Boron-doped crystals, gap between filled and empty levels and maximum atomic spin moment

Below are gap between filled and empty levels and maximum atomic spin moment for 9 boron-doped crystals. The values were computed with HSE06, using VASP 6.6.1. Before these calculations, all structures had been relaxed with PBEsol.

\begin{tabular}{lrrrr}
\hline
crystal & crystal structure & defect & gap between filled and empty levels (eV) & max. spin moment of an atom (μB) \\
\hline
ZnCdTe2 & P3m1 & B-doped, +1.5\% biaxial strain in the (0001) plane, cell of 36 atoms & 0.000 & 0.12 \\
ZrSiC2 & P3m1 & B-doped, cell of 48 atoms & 0.000 & 0.23 \\
C & – & B-doped, sheet, cell of 32 atoms & 0.000 & 0.13 \\
Si3Ge3N8 & R3 & B-doped, cell of 28 atoms & 0.000 & 0.12 \\
SiGeO4 & Pmmm & B-doped, cell of 36 atoms & 0.275 & 0.25 \\
Si3SnC4 & Amm2 & B-doped, cell of 32 atoms & 0.429 & 0.21 \\
SiCO4 & C222\_1 & B-doped, cell of 24 atoms & 0.676 & 0.20 \\
CsCSN & Pnma & B-doped, cell of 32 atoms & 1.681 & 0.45 \\
Sc2Ge2O7 & C2/m & B-doped, cell of 33 atoms & 2.237 & 0.51 \\
\hline
\end{tabular}

In most cases, the larger the gap between filled and empty levels, the larger the maximum atomic spin moment. Compare B-doped SiCO4 and B-doped ZrSiC2: gap between filled and empty levels 0.676 eV against 0.000 eV, maximum atomic spin moment 0.20 μB against 0.23 μB. Here the larger gap between filled and empty levels comes with a maximum atomic spin moment that is smaller.